**Substitution energy, change in volume per atom and distance to the site's neighbours of nitrogen-doped crystals**

For 16 nitrogen-doped crystals, the substitution energy, change in volume per atom and distance to the site's neighbours were calculated with SevenNet-0 in SevenNet 0.13.0, and the table gathers the results.

```json
[
  {"crystal": "CaCu2O3", "crystal structure": "Pmmn", "defect": "N-doped, cell of 48 atoms", "substitution energy (eV)": 3.633, "change in volume (%)": -0.35, "mean distance to neighbours (Å)": 1.8020},
  {"crystal": "ZnCdO2", "crystal structure": "P3m1", "defect": "N-doped, cell of 32 atoms", "substitution energy (eV)": 4.282, "change in volume (%)": 0.25, "mean distance to neighbours (Å)": 2.0277},
  {"crystal": "HfSnO4", "crystal structure": "Cmmm", "defect": "N-doped, cell of 24 atoms", "substitution energy (eV)": 4.718, "change in volume (%)": 0.93, "mean distance to neighbours (Å)": 2.0676},
  {"crystal": "CaCuO2", "crystal structure": "P4/mmm", "defect": "N-doped, cell of 32 atoms", "substitution energy (eV)": 3.814, "change in volume (%)": 0.21, "mean distance to neighbours (Å)": 1.8500},
  {"crystal": "TaAlO4", "crystal structure": "C2/m", "defect": "N-doped, cell of 36 atoms", "substitution energy (eV)": 4.766, "change in volume (%)": 0.58, "mean distance to neighbours (Å)": 1.9699},
  {"crystal": "TiSi3O8", "crystal structure": "Immm", "defect": "N-doped, cell of 36 atoms", "substitution energy (eV)": 4.750, "change in volume (%)": 0.56, "mean distance to neighbours (Å)": 1.8380},
  {"crystal": "LiInO", "crystal structure": "P4/mmm", "defect": "N-doped, cell of 24 atoms", "substitution energy (eV)": 4.111, "change in volume (%)": -0.32, "mean distance to neighbours (Å)": 2.1608},
  {"crystal": "MgCu2O3", "crystal structure": "Pmmn", "defect": "N-doped, cell of 48 atoms", "substitution energy (eV)": 3.429, "change in volume (%)": -0.27, "mean distance to neighbours (Å)": 2.0017},
  {"crystal": "BaSrTa2O6", "crystal structure": "P4/mmm", "defect": "N-doped, cell of 40 atoms", "substitution energy (eV)": 1.857, "change in volume (%)": 0.12, "mean distance to neighbours (Å)": 1.9548},
  {"crystal": "La2O3", "crystal structure": "P-3m1", "defect": "N-doped, −1% biaxial strain in the (0001) plane, cell of 30 atoms", "substitution energy (eV)": 4.923, "change in volume (%)": 0.49, "mean distance to neighbours (Å)": 2.7272},
  {"crystal": "MgZn2CdO4", "crystal structure": "P3m1", "defect": "N-doped, cell of 32 atoms", "substitution energy (eV)": 4.168, "change in volume (%)": -0.03, "mean distance to neighbours (Å)": 1.9821},
  {"crystal": "BaSi2", "crystal structure": "Pnma", "defect": "N-doped, cell of 24 atoms", "substitution energy (eV)": 0.179, "change in volume (%)": 0.21, "mean distance to neighbours (Å)": 2.0528},
  {"crystal": "SrHfO3", "crystal structure": "I4/mcm", "defect": "N-doped, cell of 30 atoms", "substitution energy (eV)": 4.936, "change in volume (%)": 0.55, "mean distance to neighbours (Å)": 2.0626},
  {"crystal": "Si3C2", "crystal structure": "R-3m", "defect": "N-doped, cell of 40 atoms", "substitution energy (eV)": -1.005, "change in volume (%)": -0.70, "mean distance to neighbours (Å)": 1.8795},
  {"crystal": "SiC", "crystal structure": "wurtzite", "defect": "N-doped, cell of 36 atoms", "substitution energy (eV)": -1.557, "change in volume (%)": -0.57, "mean distance to neighbours (Å)": 1.9030},
  {"crystal": "Li2TaNbO6", "crystal structure": "R3", "defect": "N-doped, cell of 40 atoms", "substitution energy (eV)": 4.859, "change in volume (%)": 0.98, "mean distance to neighbours (Å)": 2.1797}
]
```

No other crystal in the table reaches the change in volume per atom of N-doped Li2TaNbO6, 0.98 %, and none falls below that of N-doped Si3C2, -0.70 %. Crystals with a higher substitution energy tend to have a larger change in volume per atom as well. One pair that goes against it is N-doped LiInO and N-doped BaSi2. Although N-doped LiInO has the higher substitution energy, 4.111 eV compared with 0.179 eV, its change in volume per atom of -0.32 % is smaller than the 0.21 % of N-doped BaSi2. Those that contain oxygen, 13 in all, reach a mean change in volume per atom of 0.28 %, while the remaining crystals average -0.35 %. These are neutral defects. Their energies are calculated for atoms exchanged with the pure elements.